# Computed net spin moments per atom across crystals that contain zirconium

Using Quantum ESPRESSO with PBEsol, we calculated the net spin moments per atom of 9 crystals that contain zirconium. The results are tabulated here. Unlike the other columns, the mean atomic mass comes from the formula alone.

| crystal | structure | net moment per atom (μB) | mean atomic mass (u) |
|---|---|---|---|
| ZrTiCu2 | Cm | 0.029 | 66.55 |
| ZrNiO3 | R-3 | 0.400 | 39.58 |
| Ba2Zr2Co3O8 | I4/mmm | 0.195 | 50.79 |
| ZrHf2VO8 | Pmm2 | 0.083 | 52.26 |
| Zr3CrN4 | Pm-3m | 0.388 | 47.71 |
| ZrCrN2 | P-6m2 | 0.448 | 42.81 |
| SrZrRu2O6 | Fm-3m | 0.167 | 47.70 |
| Zr3HfCr2N6 | P-62m | 0.223 | 53.35 |
| ZrNiF6 | Fm-3m | 0.250 | 32.99 |

Where the mean atomic mass is higher, the net spin moment per atom is usually smaller. Compared with ZrNiF6, ZrCrN2 has a higher mean atomic mass (42.81 u versus 32.99 u) and yet a larger net spin moment per atom (0.448 μB versus 0.250 μB).

Crystals that contain chromium (3 in total) have a mean net spin moment per atom of 0.353 μB, against 0.187 μB for the others. Despite similar mean atomic masses, 47.71 u for Zr3CrN4 and 47.70 u for SrZrRu2O6, their net spin moments per atom differ clearly: 0.388 μB against 0.167 μB. We find the smallest net spin moment per atom for ZrTiCu2, 0.029 μB, and the largest for ZrCrN2, 0.448 μB.